In the table below, 8 crystals that contain platinum are listed together with their density of states near the Fermi level and formation energy, which were calculated with PBEsol using Quantum ESPRESSO. It should be noted that the mean atomic mass is taken from the formula rather than from the calculations.

```
crystal            DOS within 0.2 eV of the Fermi level (states/eV per atom)  mean atomic mass (u)  formation energy (eV/atom)
AlPt (CsCl type)                                                         0.3                   111                      -0.929
Al6CoPt3 (P3m1)                                                          0.3                    81                      -0.841
Al4CoNiPt2 (Cmmm)                                                        0.5                    77                      -0.767
CuPtSn2 (Pnnm)                                                           0.4                   124                      -0.360
MgGaAgPt (F-43m)                                                         0.3                    99                      -0.350
Cr3Pt2Re3 (Amm2)                                                         0.9                   138                      -0.120
CuPt7 (Fm-3m)                                                            1.2                   179                      -0.074
Mn3Pt2W3 (P-6m2)                                                         0.9                   138                      -0.050
```

Crystals with a higher density of states near the Fermi level mostly have a higher formation energy as well. An exception is found in Al4CoNiPt2 and MgGaAgPt: Al4CoNiPt2 has the higher density of states near the Fermi level of the two (0.5 states/eV per atom against 0.3 states/eV per atom), yet its formation energy is lower than that of MgGaAgPt (-0.767 eV/atom against -0.350 eV/atom). The mean formation energy is -0.846 eV/atom among the 3 crystals that contain aluminium and -0.191 eV/atom among those that do not. The highest formation energy in the table is found for Mn3Pt2W3 (-0.050 eV/atom), the lowest for AlPt (-0.929 eV/atom).